Calculated here with MACE-MPA-0 in MACE: density and volume per atom of 16 crystals of space group Imm2 that contain phosphorus, one row per crystal. Mean atomic mass comes from the chemical formula, not from the calculations.

| crystal | density (g/cm³) | mean atomic mass (u) | volume per atom (Å³) |
|---|---|---|---|
| Al3B4PN6 | 3.29 | 17.09 | 8.616 |
| Ga2B3P5 | 3.71 | 32.67 | 14.610 |
| B3SbP2 | 4.34 | 36.02 | 13.775 |
| Ga2BP3 | 3.85 | 40.53 | 17.502 |
| AlGa4AsP4 | 3.92 | 50.47 | 21.361 |
| AlGaInP3 | 3.72 | 50.74 | 22.654 |
| Ga7AsP6 | 4.18 | 53.49 | 21.248 |
| AlGa2As2P | 4.26 | 57.87 | 22.577 |
| Al4GaSb3P2 | 3.90 | 60.49 | 25.747 |
| AlGa4As4P | 4.60 | 63.65 | 22.994 |
| AlIn4P5 | 4.20 | 64.11 | 25.354 |
| Ga2InAsP2 | 4.58 | 65.19 | 23.634 |
| AlIn2As2P | 4.62 | 72.91 | 26.192 |
| In5AsP4 | 4.71 | 77.29 | 27.227 |
| GaIn4As3P2 | 4.96 | 81.57 | 27.289 |
| Ga3BiAsP | 5.70 | 87.34 | 25.427 |

Crystals with a higher mean atomic mass tend to have a larger volume per atom as well, though not in every case. An exception is Ga2InAsP2 against Al4GaSb3P2. Its mean atomic mass is higher (65.19 u against 60.49 u), yet its volume per atom is smaller (23.634 Å³ against 25.747 Å³). Also off the trend are Ga3BiAsP and AlIn2As2P. The mean atomic mass of Ga3BiAsP is higher (87.34 u against 72.91 u), while its volume per atom is smaller than that of AlIn2As2P (25.427 Å³ against 26.192 Å³). The 4 crystals that contain boron have a mean volume per atom of 13.626 Å³, against 24.309 Å³ for the rest.